**A survey of band gap and lattice parameter a in crystals of space group P-3m1 that contain iodine**

The following table gathers calculated values of the band gap and lattice parameter a for 10 crystals of space group P-3m1 that contain iodine. All of them come from PBEsol calculations carried out in GPAW.

```
crystal,band gap (eV),a (Å)
Cs5RbI6,3.87,5.364
Cs2NaI3,3.59,5.043
KTlI2,2.76,4.817
K2AgI3,2.41,4.624
RbAgI2,2.09,4.532
KAgI2,2.15,4.486
Na2AgI3,2.34,4.428
Na3I2Br,3.34,4.420
Y3Si2I,0.00,4.136
SrHfI2,0.00,3.713
```

A useful split is between the 3 crystals that contain sodium and the others. The mean band gap is 3.09 eV for the former and 1.90 eV for the latter. As a rule, crystals with a larger band gap also tend to have a larger lattice parameter a, though the tendency is not strict. A counterexample is provided by Na3I2Br and RbAgI2. With a band gap of 3.34 eV, Na3I2Br lies above RbAgI2 at 2.09 eV, but its lattice parameter a, at 4.420 Å, is smaller than the 4.532 Å found for RbAgI2. With PBEsol, calculated band gaps tend to be smaller than the measured ones.